**Crystals of space group P-31c: band gap, volume per atom and lattice parameter c**

We compute the band gap, volume per atom and lattice parameter c of 6 crystals of space group P-31c with r2SCAN, using the unnamed code, and collect the results in the table.

| crystal | band gap (eV) | volume per atom (Å³) | c (Å) |
|---|---|---|---|
| Na3CrI6 | 1.614 | 36.7 | 13.86 |
| Na3CrBr6 | 2.428 | 28.7 | 12.76 |
| Na3CrCl6 | 2.801 | 24.1 | 12.04 |
| Hf6O | 0.000 | 19.4 | 10.19 |
| Ti6NO | 0.000 | 13.6 | 9.47 |
| Na3CrF6 | 3.767 | 13.4 | 9.99 |

Of all entries, Na3CrI6 has the largest volume per atom, at 36.7 Å³, and Na3CrF6 has the smallest, at 13.4 Å³. Crystals with a larger volume per atom mostly have a larger lattice parameter c as well. Ti6NO and Na3CrF6 run against this tendency: Ti6NO has the larger volume per atom of the two (13.6 Å³ against 13.4 Å³), yet its lattice parameter c, 9.47 Å, is smaller than that of Na3CrF6, 9.99 Å.